The maximum shift of a host atom, outward shift of the neighbours and gap between filled and empty levels of point defects in crystals that contain molybdenum from calculation

Each of the 11 point defects in crystals that contain molybdenum in the table has been treated with r2SCAN in the unnamed plane-wave code, and the maximum shift of a host atom, outward shift of the neighbours and gap between filled and empty levels given there are the results of these calculations.

| crystal | crystal structure | defect | max. shift of a host atom (Å) | mean outward shift of neighbours (Å) | gap between filled and empty levels (eV) |
|---|---|---|---|---|---|
| CoMoTeO6 | – | O vacancy (1-fold site), sheet, cell of 35 atoms | 3.21 | -0.03 | 1.07 |
| WMoO6 | Pc | O vacancy (site 1 of 6), cell of 31 atoms | 0.35 | 0.06 | 0.00 |
| MoPBr | – | P vacancy, sheet, cell of 35 atoms | 0.34 | 0.07 | 0.00 |
| MnMoO4 | P2/c | Mo vacancy, cell of 23 atoms | 0.30 | 0.05 | 0.00 |
| Ba2MnMoO6 | Fm-3m | Ba vacancy, cell of 29 atoms | 0.28 | 0.05 | 0.00 |
| CaMo2PbO8 | I-4 | O vacancy (site 2 of 2), cell of 23 atoms | 0.28 | 0.02 | 1.03 |
| MoBiF6 | R-3 | Bi vacancy, cell of 31 atoms | 0.27 | 0.26 | 0.66 |
| W2MoS6 | – | S vacancy (next to 3 W), sheet, cell of 26 atoms | 0.08 | -0.03 | 1.29 |
| NbReMoS6 | – | S vacancy (next to 2 Mo and 1 Nb), sheet, cell of 26 atoms | 0.07 | -0.02 | 0.97 |
| MoTeSe | – | Te-on-Se antisite (site 1 of 2), sheet, cell of 36 atoms | 0.07 | 0.03 | 0.17 |
| WMoS4 | – | W-on-Mo antisite, sheet, cell of 36 atoms | 0.01 | 0.00 | 1.75 |

The 3 crystals that contain sulfur have a mean gap between filled and empty levels of 1.34 eV, compared with 0.37 eV for the rest. A larger gap between filled and empty levels generally goes along with a smaller outward shift of the neighbours in this table. A comparison of the Bi vacancy in MoBiF6 with the Mo vacancy in MnMoO4 runs the other way. With 0.66 eV against 0.00 eV, the gap between filled and empty levels of the Bi vacancy in MoBiF6 is larger, while its outward shift of the neighbours, 0.26 Å against 0.05 Å, is larger.